**A table of crystals of space group Amm2 with their volume per atom and density**

For 9 crystals of space group Amm2, the volume per atom and density given below were calculated with rigid-ion Morse using LAMMPS. Unlike the other columns, the mean atomic mass comes directly from the formula, not from the calculations.

| crystal | volume per atom (Å³) | mean atomic mass (u) | density (g/cm³) |
|---|---|---|---|
| Ba3SrZr2O8 | 16.76 | 57.9 | 5.7 |
| BaSr3Zr2O8 | 16.15 | 50.8 | 5.2 |
| MgSiSnO5 | 11.36 | 31.4 | 4.6 |
| Mg3ZnO4 | 12.49 | 25.3 | 3.4 |
| ZrSiGe2O8 | 10.06 | 32.7 | 5.4 |
| Li8SiGeO8 | 9.52 | 15.8 | 2.8 |
| SrCaZr2O6 | 14.25 | 40.6 | 4.7 |
| Si2GeSnO8 | 9.56 | 31.3 | 5.4 |
| MgZr4ZnO10 | 13.77 | 38.4 | 4.6 |

A larger volume per atom tends to go with a higher mean atomic mass in this table. Mg3ZnO4 and ZrSiGe2O8 go against this tendency: Mg3ZnO4 has the larger volume per atom (12.49 Å³ against 10.06 Å³), yet its mean atomic mass, 25.3 u, is lower than that of ZrSiGe2O8, 32.7 u.